The table below gives the calculated mean nearest-neighbour distance, surface energy and work function of 12 films with (110) faces, obtained with r2SCAN in the unnamed plane-wave code.

| crystal | crystal structure | film | mean nearest-neighbour distance (Å) | surface energy (J/m²) | work function (eV) |
|---|---|---|---|---|---|
| ZrSi2(110) | Fddd | 11.0 Å | 2.55 | 2.0 | 3.7 |
| TiSiGe(110) | F222 | 8.4 Å | 2.53 | 2.0 | 4.0 |
| In(110) | I4/mmm | 19.5 Å | 3.31 | 0.4 | 4.1 |
| HfTiSi4(110) | F222 | 8.5 Å | 2.51 | 2.2 | 4.1 |
| Ti2AlGa(110) | Pmmm | 6.9 Å | 2.75 | 1.8 | 4.4 |
| Nb8In(110) | I4/mmm | 20.8 Å | 2.81 | 2.6 | 4.5 |
| Ta5CoMo4(110) | P4/mmm | 4.5 Å | 2.56 | 2.8 | 4.6 |
| NiSi2(110) | fluorite | 7.6 Å | 2.31 | 1.2 | 4.6 |
| Al5Ni2PtRu2(110) | P4/mmm | 6.4 Å | 2.49 | 1.8 | 4.8 |
| NiCu(110) | P4/mmm | 13.8 Å | 2.45 | 2.2 | 4.9 |
| RuSi(110) | CsCl type | 10.3 Å | 2.47 | 1.7 | 4.9 |
| AuPd(110) | P4/mmm | 12.0 Å | 2.82 | 1.5 | 5.3 |

Ta5CoMo4(110) has the highest surface energy in the table (2.8 J/m²), and In(110) the lowest surface energy (0.4 J/m²). The surface energy and the work function do not appear to be related here in any clear way.